### Calculated maximum atomic spin moment and volume per atom of crystals of four elements

The table below lists the maximum atomic spin moment and volume per atom of 7 crystals of four elements, as calculated with vdW-DF in SIESTA.

```
crystal    structure  max. spin moment of an atom (μB)  volume per atom (Å³)
NbCrCN           R3m                               2.2                 10.46
Sr2TiRuO6       I4/m                               1.3                 12.71
LuGaFeO4         R3m                               3.7                 13.03
Sr2NbRuO6       I4/m                               0.7                 13.28
Sr2ZrRuO6       I4/m                               1.4                 13.74
Ti2BiSbO6         Cm                               0.7                 14.31
Fe2BiSbO6         Cm                               4.0                 14.61
```

The 3 crystals that contain strontium have a mean maximum atomic spin moment of 1.1 μB, the others one of 2.6 μB. In this table, maximum atomic spin moment and volume per atom show no clear relation to each other.